# Computed maximum gap near the Fermi level, change in volume per atom, distance to the site's neighbours and substitution energy of zinc-doped crystals

The values in the table were obtained from LDA calculations in CP2K 2026.2 and cover the maximum gap near the Fermi level, change in volume per atom, distance to the site's neighbours and substitution energy of 9 zinc-doped crystals.

```json
[
  {"crystal": "BSb", "crystal structure": "zinc blende", "defect": "Zn-doped, cell of 54 atoms", "max. gap near the Fermi level (eV)": 0.6, "change in volume (%)": 1.73, "mean distance to neighbours (Å)": 2.4258, "substitution energy (eV)": 0.804},
  {"crystal": "GaAl3N4", "crystal structure": "Pm", "defect": "Zn-doped, cell of 32 atoms", "max. gap near the Fermi level (eV)": 3.4, "change in volume (%)": 0.90, "mean distance to neighbours (Å)": 1.9821, "substitution energy (eV)": 4.605},
  {"crystal": "CdSiP2", "crystal structure": "I-42d", "defect": "Zn-doped, cell of 32 atoms", "max. gap near the Fermi level (eV)": 1.3, "change in volume (%)": 0.66, "mean distance to neighbours (Å)": 2.3145, "substitution energy (eV)": 1.762},
  {"crystal": "Ga3AlAs4", "crystal structure": "Pmm2", "defect": "Zn-doped, cell of 32 atoms", "max. gap near the Fermi level (eV)": 0.8, "change in volume (%)": -0.30, "mean distance to neighbours (Å)": 2.4051, "substitution energy (eV)": 0.686},
  {"crystal": "Al6As5P", "crystal structure": "Pm", "defect": "Zn-doped, cell of 24 atoms", "max. gap near the Fermi level (eV)": 1.3, "change in volume (%)": -0.31, "mean distance to neighbours (Å)": 2.3960, "substitution energy (eV)": 1.392},
  {"crystal": "AlGaAsP", "crystal structure": "Pmm2", "defect": "Zn-doped, cell of 32 atoms", "max. gap near the Fermi level (eV)": 1.1, "change in volume (%)": -0.34, "mean distance to neighbours (Å)": 2.3654, "substitution energy (eV)": 1.229},
  {"crystal": "AlGaInP3", "crystal structure": "P3m1", "defect": "Zn-doped, cell of 36 atoms", "max. gap near the Fermi level (eV)": 0.9, "change in volume (%)": -0.46, "mean distance to neighbours (Å)": 2.3481, "substitution energy (eV)": 1.285},
  {"crystal": "Al4TeSeS2", "crystal structure": "P3m1", "defect": "Zn-doped, cell of 32 atoms", "max. gap near the Fermi level (eV)": 0.7, "change in volume (%)": -1.76, "mean distance to neighbours (Å)": 2.3927, "substitution energy (eV)": 0.856},
  {"crystal": "CaF2", "crystal structure": "fluorite", "defect": "Zn-doped, cell of 24 atoms", "max. gap near the Fermi level (eV)": 6.1, "change in volume (%)": -2.10, "mean distance to neighbours (Å)": 2.2338, "substitution energy (eV)": 5.807}
]
```

Crystals with a higher substitution energy mostly had a smaller distance to the site's neighbours. Zn-doped Al6As5P did not follow this tendency. Its substitution energy was higher than that of Zn-doped AlGaAsP (1.392 eV against 1.229 eV), yet its distance to the site's neighbours was larger, at 2.3960 Å against 2.3654 Å. In this set, the distance to the site's neighbours was largest for Zn-doped BSb, with 2.4258 Å, and smallest for Zn-doped GaAl3N4, with 1.9821 Å. The defects were neutral, and their energies referred to atoms exchanged with the pure elements.